# On the volume per atom and density of crystals of three elements

PBEsol calculations in VASP give the volume per atom and density shown below for 9 crystals of three elements.

```
crystal,volume per atom (Å³),density (g/cm³)
K4HI3 (Pm-3m),40.483,2.8
Y3AlF12 (Im-3m),18.229,3.0
InAgAu2 (F222),17.813,14.4
ScTiPt2 (Amm2),16.726,12.0
CaScFe4 (F-43m),14.082,6.1
HfTa4C5 (C2/m),11.175,14.3
Co2Ni2Rh (Immm),11.149,10.1
Mg3ZnF8 (Cmmm),11.089,3.6
Mg2AlB6 (P6/mmm),9.076,2.9
```

- The density spans from 2.8 g/cm³ for K4HI3 to 14.4 g/cm³ for InAgAu2.
- In this set, the density does not follow the volume per atom in any clear way.
- Density is mean atomic mass over volume per atom. For masses in u and volumes in Å³, the factor 1.6605 converts the result to g/cm³.
- The volume per atom of Co2Ni2Rh (11.149 Å³) is close to that of Mg3ZnF8 (11.089 Å³), while the densities differ clearly (10.1 g/cm³ and 3.6 g/cm³).